## Computed shear modulus and volume per atom for crystals that contain nitrogen

This table gives calculated shear modulus and volume per atom for 16 crystals that contain nitrogen. The calculations used PET-OMAD-S and were run in UPET. The mean atomic mass comes straight from the formula, not from the calculations.

| crystal | structure | shear modulus (GPa) | mean atomic mass (u) | volume per atom (Å³) |
|---|---|---|---|---|
| BN | zinc blende | 337.4 | 12.4 | 5.9 |
| YSc3Al3N7 | R3m | 147.4 | 28.8 | 10.3 |
| Mg4SiGe2SnN8 | P1 | 80.2 | 31.3 | 12.0 |
| Al5As2P2N | R3m | 31.0 | 36.1 | 19.2 |
| Ti3MoN4 | P-6m2 | 200.6 | 36.9 | 9.5 |
| YAlGaN3 | P3m1 | 72.0 | 37.9 | 10.6 |
| Sc4Ga3InN8 | P2/m | 127.7 | 38.5 | 10.9 |
| Y6ScAlN8 | C2/m | 110.4 | 44.8 | 13.2 |
| HfV3N4 | Pm-3m | 163.5 | 48.4 | 9.3 |
| Y9Sc2InN12 | C2/m | 115.8 | 48.9 | 13.6 |
| ZrMoCN | R3m | 145.0 | 53.3 | 11.0 |
| YIn4N5 | Immm | 91.7 | 61.8 | 12.9 |
| ZrTa2N3 | P-3m1 | 111.3 | 82.5 | 10.9 |
| Ta3NbCN3 | Cm | 51.8 | 86.2 | 13.1 |
| InTlN2 | Cm | 42.8 | 86.8 | 16.4 |
| TaW2N3 | R32 | 157.0 | 98.4 | 10.3 |

Crystals with a higher shear modulus tend to have a smaller volume per atom. Y9Sc2InN12 and YAlGaN3 are an exception. Y9Sc2InN12 has a higher shear modulus than YAlGaN3 (115.8 GPa and 72.0 GPa), but a larger volume per atom (13.6 Å³ and 10.6 Å³).